**Results for films that contain gallium: surface energy and electron affinity**

In the table below are the surface energy and electron affinity of 15 films that contain gallium. These values were not taken from elsewhere but calculated by us with PBEsol in VASP.

```
crystal,crystal structure,film,surface energy (J/m²),electron affinity (eV)
AlGaPN(010),Cm,5.2 Å,1.026,3.991
Ga5InP6(010),Cm,11.7 Å,0.840,4.359
Al2Ga3SbAs4(11-20),R3m,6.1 Å,0.694,4.940
AlGa3InP5(11-20),R3m,3.9 Å,0.659,3.796
GaAl3N4(100),Pmn2_1,6.3 Å,2.260,3.371
Ga2InAs2P(100),Imm2,6.1 Å,0.708,4.797
Sc5GaN6(010),C2/m,9.4 Å,2.693,2.758
Ga4SbAsP2(11-20),R3m,8.0 Å,0.609,4.107
Al2Ga3As5(100),I-4m2,4.0 Å,0.609,3.804
Ga2In2BiP3(010),Cm,10.2 Å,0.470,4.066
AlGaO3(001),C2/m,5.6 Å,0.917,4.580
AlGaInAs3(100),Imm2,4.1 Å,0.556,3.761
GaAgO2(11-20),R-3m,6.0 Å,0.974,4.562
ScGaN2(100),Pmn2_1,10.0 Å,1.413,2.105
Ga3As2P(100),Pmn2_1,4.0 Å,0.597,3.745
```

Of all the entries, Al2Ga3SbAs4(11-20) shows the largest electron affinity, namely 4.940 eV, and ScGaN2(100) the smallest, namely 2.105 eV. Within this set, the surface energy does not follow the electron affinity in any recognisable way. On average, the electron affinity is 3.056 eV among the 4 crystals that contain nitrogen, compared with 4.229 eV among the rest of the table.